### On the distance to the site's neighbours and maximum gap near the Fermi level of point defects in crystals that contain cadmium

What follows is a table of 8 point defects in crystals that contain cadmium together with their distance to the site's neighbours and maximum gap near the Fermi level. The values are not measured but calculated, using optB88-vdW as implemented in SIESTA.

| crystal | crystal structure | defect | mean distance to neighbours (Å) | max. gap near the Fermi level (eV) |
|---|---|---|---|---|
| Zn2Cd3Te5 | Imm2 | 10% Cl | 2.68 | 0.2 |
| ZnCdHgS3 | P3m1 | In-doped, +2% biaxial strain in the (0001) plane, cell of 24 atoms | 2.64 | 0.2 |
| Cd6Se5S | P3m1 | As-doped, cell of 36 atoms | 2.60 | 0.4 |
| MgZn2CdS4 | R3m | Ga-doped, cell of 32 atoms | 2.52 | 1.2 |
| MgZnCdS3 | P3m1 | Ga-doped, cell of 36 atoms | 2.47 | 1.3 |
| CdSiP2 | I-42d | Mo-doped, cell of 40 atoms | 2.37 | 0.6 |
| CdHgS2 | R3m | Cu-doped, cell of 28 atoms | 2.31 | 0.2 |
| ZnCdO2 | P3m1 | La-doped, cell of 36 atoms | 2.28 | 0.3 |

In this table the distance to the site's neighbours does not follow the maximum gap near the Fermi level in any evident manner.